**Lattice parameter a and formation energy of crystals of space group P4/mbm that contain copper**

For 6 crystals of space group P4/mbm that contain copper I have computed the lattice parameter a and formation energy with PBE, using VASP 6.6.1. The results are collected in the table below.

```
crystal,a (Å),formation energy (eV/atom)
SrMn4Zn2Cu5,8.46,0.153
DyMn4Cu5Pb2,8.68,0.142
LuZn2Ni4Cu5,8.00,-0.179
La2MgCu2,7.93,-0.201
La2Cu2Ag,7.74,-0.220
La2InCu2,7.91,-0.350
```

Of the crystals in the table, DyMn4Cu5Pb2 has the largest lattice parameter a, 8.68 Å, and La2Cu2Ag the smallest, 7.74 Å. On the whole, crystals with a larger lattice parameter a also have a higher formation energy, although the rule is not without exceptions. Consider DyMn4Cu5Pb2 and SrMn4Zn2Cu5. The lattice parameter a is 8.68 Å for DyMn4Cu5Pb2 and 8.46 Å for SrMn4Zn2Cu5, so DyMn4Cu5Pb2 has the larger lattice parameter a. Its formation energy, however, is lower: 0.142 eV/atom, as against 0.153 eV/atom. The 3 crystals that contain lanthanum have a mean lattice parameter a of 7.86 Å, the others one of 8.38 Å.